### Crystals of space group R3: density, elastic constant C11 and elastic constant C12

Given below are density, elastic constant C11 and elastic constant C12 of 19 crystals of space group R3, as calculated with PET-MAD-S 1.6+D3(BJ) using UPET.

| crystal | density (g/cm³) | C11 (GPa) | C12 (GPa) |
|---|---|---|---|
| Ru4Ge3Pb | 11.24 | 247.1 | 110.2 |
| Ru4Ge3Sn | 10.32 | 256.5 | 110.6 |
| Ru4Ge3C | 9.83 | 328.0 | 141.6 |
| Ru4SiGe3 | 9.75 | 272.2 | 111.4 |
| Ru4Si3Ge | 8.85 | 276.8 | 116.5 |
| Hg3SeS2 | 7.68 | 69.6 | 47.3 |
| Hf3Si3N8 | 7.59 | 260.1 | 93.2 |
| Ga3In3WO12 | 7.24 | 218.2 | 109.2 |
| Sc3Ga3WO12 | 5.85 | 235.4 | 97.2 |
| NaLiHfMoO6 | 5.84 | 181.7 | 51.8 |
| BiSbI6 | 5.46 | 24.4 | 7.0 |
| Sn3Se4S2 | 5.44 | 112.8 | 40.9 |
| InSbI6 | 5.20 | 28.9 | 7.8 |
| SbAsI6 | 5.13 | 28.9 | 7.2 |
| YSbI6 | 4.83 | 25.3 | 7.3 |
| ZnGeBr6 | 4.67 | 51.9 | 20.6 |
| NaLiTiMoO6 | 4.19 | 187.9 | 62.5 |
| Al2Ga3InP6 | 3.73 | 145.3 | 53.7 |
| TiPbCl6 | 3.52 | 24.8 | 15.3 |

A higher density mostly goes with a higher elastic constant C11 here. The trend is not followed by BiSbI6 and Al2Ga3InP6. The density of BiSbI6 is higher (5.46 g/cm³, against 3.73 g/cm³ for Al2Ga3InP6), while the elastic constant C11 of BiSbI6, at 24.4 GPa, is lower than the 145.3 GPa of Al2Ga3InP6. Averaged over the 5 crystals that contain ruthenium, the density is 10.00 g/cm³. Over the remaining crystals it is 5.46 g/cm³.